The table lists the calculated elastic constant C11, elastic constant C44, shear modulus and volume per atom of 8 crystals that contain iron. All values were obtained with PET-OMat-S in UPET.

\begin{tabular}{lrrrr}
\hline
crystal & C11 (GPa) & C44 (GPa) & shear modulus (GPa) & volume per atom (Å³) \\
\hline
FeRhBiAs (P3m1) & 94.16 & 40 & 29.5 & 18.711 \\
Ti2Fe8WMo (P3m1) & 252.58 & 67 & 77.3 & 12.300 \\
LiHf2FeO6 (R3) & 256.33 & 59 & 66.9 & 11.599 \\
ZrFe6Si6 (P6/mmm) & 282.50 & 105 & 91.3 & 12.342 \\
FeCo2Ni (P4mm) & 315.14 & 112 & 80.2 & 11.031 \\
Ti2MnFe (P4/mmm) & 315.76 & 57 & 74.2 & 13.072 \\
CrFeO3 (R32) & 324.23 & 101 & 93.8 & 10.444 \\
TaVFe2 (P4/mmm) & 361.45 & 71 & 74.8 & 12.918 \\
\hline
\end{tabular}

With 112 GPa, FeCo2Ni has the highest elastic constant C44 of all crystals in the table, whereas the elastic constant C44 of FeRhBiAs is lowest, at 40 GPa. Where the elastic constant C44 is higher, the shear modulus is mostly higher too. An exception to this trend is FeCo2Ni: its elastic constant C44 is higher than that of CrFeO3 (112 GPa vs 101 GPa), yet its shear modulus is lower (80.2 GPa vs 93.8 GPa).